### Table of mean nearest-neighbour distance and formation energy for crystals of four elements

This section collects mean nearest-neighbour distance and formation energy for 14 crystals of four elements. All values are my own PBE+D4 results from VASP.

| crystal | structure | mean nearest-neighbour distance (Å) | formation energy (eV/atom) |
|---|---|---|---|
| CuHgTeS | P3m1 | 2.38 | -0.084 |
| InCuAgAu | P4/mmm | 2.76 | -0.041 |
| GaAuTeSe | P4/mmm | 2.78 | -0.181 |
| MgZnH4O4 | C2/m | 1.20 | -1.509 |
| NaSr3BiO6 | R-3c | 2.26 | -2.217 |
| GaAgTeSe | P4/mmm | 2.80 | -0.177 |
| Bi5SbTe5Se | P3m1 | 3.06 | -0.205 |
| Ga3InTe2Se2 | P3m1 | 2.58 | -0.376 |
| ZnHgTeS | P3m1 | 2.47 | -0.339 |
| Ga3InSe2S2 | P3m1 | 2.45 | -0.583 |
| NaSr3SbO6 | R-3c | 2.20 | -2.452 |
| GaCuTeSe | P4/mmm | 2.70 | -0.165 |
| AlGaIn2O6 | P-6m2 | 1.97 | -2.101 |
| AlGaIn2Se6 | P-6m2 | 2.57 | -0.458 |

Of all entries, Bi5SbTe5Se shows the largest mean nearest-neighbour distance (3.06 Å) and MgZnH4O4 the smallest (1.20 Å). On the whole, the mean nearest-neighbour distance rises with the formation energy, though not for every pair.

The tendency does not hold for CuHgTeS and Bi5SbTe5Se. Although CuHgTeS has the higher formation energy, -0.084 eV/atom compared with -0.205 eV/atom, its mean nearest-neighbour distance of 2.38 Å is smaller than the 3.06 Å of Bi5SbTe5Se. Replacing one element by the next in its group does not shift the mean nearest-neighbour distance consistently (GaCuTeSe 2.70 Å, GaAgTeSe 2.80 Å, GaAuTeSe 2.78 Å).